Calculated maximum zone-centre phonon frequency without LO shift, band gap and minimum optical phonon frequency for crystals that contain antimony

Using CP2K 2026.2 with PBE+D4, we calculated the maximum zone-centre phonon frequency without LO shift, band gap and minimum optical phonon frequency for 10 crystals that contain antimony. The table shows what came out.

```json
[
  {"crystal": "AlIn2Sb2N", "structure": "P3m1", "max. phonon at Γ, no LO shift (cm⁻¹)": 663.95, "band gap (eV)": 0.000, "min. optical phonon at Γ (cm⁻¹)": 25},
  {"crystal": "K3Sb", "structure": "Fm-3m", "max. phonon at Γ, no LO shift (cm⁻¹)": 114.16, "band gap (eV)": 0.742, "min. optical phonon at Γ (cm⁻¹)": 61},
  {"crystal": "In3SbP2", "structure": "P3m1", "max. phonon at Γ, no LO shift (cm⁻¹)": 312.32, "band gap (eV)": 0.000, "min. optical phonon at Γ (cm⁻¹)": 32},
  {"crystal": "In2SbP", "structure": "P-4m2", "max. phonon at Γ, no LO shift (cm⁻¹)": 278.07, "band gap (eV)": 0.000, "min. optical phonon at Γ (cm⁻¹)": 44},
  {"crystal": "Ca4Sb2O", "structure": "I4/mmm", "max. phonon at Γ, no LO shift (cm⁻¹)": 337.87, "band gap (eV)": 0.890, "min. optical phonon at Γ (cm⁻¹)": 80},
  {"crystal": "B2SbAs", "structure": "P-4m2", "max. phonon at Γ, no LO shift (cm⁻¹)": 676.04, "band gap (eV)": 0.860, "min. optical phonon at Γ (cm⁻¹)": 157},
  {"crystal": "AlBSbAs", "structure": "P3m1", "max. phonon at Γ, no LO shift (cm⁻¹)": 587.83, "band gap (eV)": 0.613, "min. optical phonon at Γ (cm⁻¹)": 69},
  {"crystal": "SrCaSbI", "structure": "P4/mmm", "max. phonon at Γ, no LO shift (cm⁻¹)": 169.53, "band gap (eV)": 0.000, "min. optical phonon at Γ (cm⁻¹)": 41},
  {"crystal": "InAlSb2", "structure": "I-42d", "max. phonon at Γ, no LO shift (cm⁻¹)": 313.23, "band gap (eV)": 0.578, "min. optical phonon at Γ (cm⁻¹)": 40},
  {"crystal": "In2SbAs", "structure": "P-4m2", "max. phonon at Γ, no LO shift (cm⁻¹)": 199.50, "band gap (eV)": 0.000, "min. optical phonon at Γ (cm⁻¹)": 39}
]
```

Averaged over the 5 crystals that contain indium, the band gap is 0.116 eV. For the rest it is 0.621 eV. The minimum optical phonon frequency and the band gap mostly rise together here. In2SbP and InAlSb2 go against this. Although In2SbP has the higher minimum optical phonon frequency of the two, 44 cm⁻¹ against 40 cm⁻¹, its band gap is smaller, 0.000 eV against 0.578 eV.